Calculations with r2SCAN+D3(BJ) in the unnamed code gave the mean nearest-neighbour distance and formation energy of 11 crystals of four elements. The table shows the results. Unlike the other columns, the mean atomic mass is not computed. It is fixed by the formula.

```
crystal      structure  mean atomic mass (u)  mean nearest-neighbour distance (Å)  formation energy (eV/atom)
H7C14IN2           P-1                 13.76                               1.2160                        0.05
HC4IN              P-1                 27.14                               1.3728                        0.18
Na2Al3AgO6        C2/m                 27.57                               2.0360                       -2.57
AlB3SbN3          Pmm2                 27.90                               1.5829                       -0.03
Mg2BiSb3O12       Cmm2                 45.27                               1.9927                       -1.86
Nb2PdSe2S4        C2/m                 64.27                               2.4253                       -0.97
La2SeCl2F2        R-3m                 66.53                               2.6870                       -3.38
Mg2ZnCdSe4          Pm                 67.79                               2.5120                       -1.11
Cs2AuPCl6       P4/mmm                 70.65                               2.6725                       -1.26
LiZnAuSn         F-43m                 97.00                               2.8075                       -0.24
TiW3Te4S4           Pm                103.17                               2.5156                       -0.57
```

There is a trend between the mean atomic mass and the mean nearest-neighbour distance. Crystals with a higher mean atomic mass mostly show a larger mean nearest-neighbour distance. An exception is TiW3Te4S4. Its mean atomic mass of 103.17 u is higher than the 66.53 u of La2SeCl2F2. Its mean nearest-neighbour distance of 2.5156 Å is smaller than the 2.6870 Å of La2SeCl2F2. HC4IN and Na2Al3AgO6 have nearly the same mean atomic mass, 27.14 u and 27.57 u. Their mean nearest-neighbour distance differs clearly: 1.3728 Å against 2.0360 Å. The smallest mean nearest-neighbour distance belongs to H7C14IN2 (1.2160 Å). The largest belongs to LiZnAuSn (2.8075 Å).